This section reports the ionisation energy and band gap of 6 films that contain nitrogen. The values were computed at the PBEsol+D3(BJ) level using SIESTA. Each crystal structure had first been relaxed using r2SCAN.

```
crystal           crystal structure    film  ionisation energy (eV)  band gap (eV)
MgGa2SiN4(100)                I-42m  11.4 Å                   5.767           0.20
Si2SnN4(010)                 P2_1/m   6.1 Å                   5.764           0.71
AlGa5N6(10-10)                 P31m   4.8 Å                   5.454           1.40
Si3As3N(0001)                P6_3/m   9.6 Å                   5.153           1.13
Al3GaP2N2(11-20)               P3m1   8.7 Å                   5.006           1.00
AlIn2P2N(11-20)                P3m1   5.8 Å                   4.984           0.63
```

The ionisation energy ranges from 4.984 eV for AlIn2P2N(11-20) to 5.767 eV for MgGa2SiN4(100). Knowing the ionisation energy of a crystal in this table says little about its band gap. The ionisation energy hardly separates MgGa2SiN4(100) (5.767 eV) from Si2SnN4(010) (5.764 eV). The band gap does, with 0.20 eV against 0.71 eV.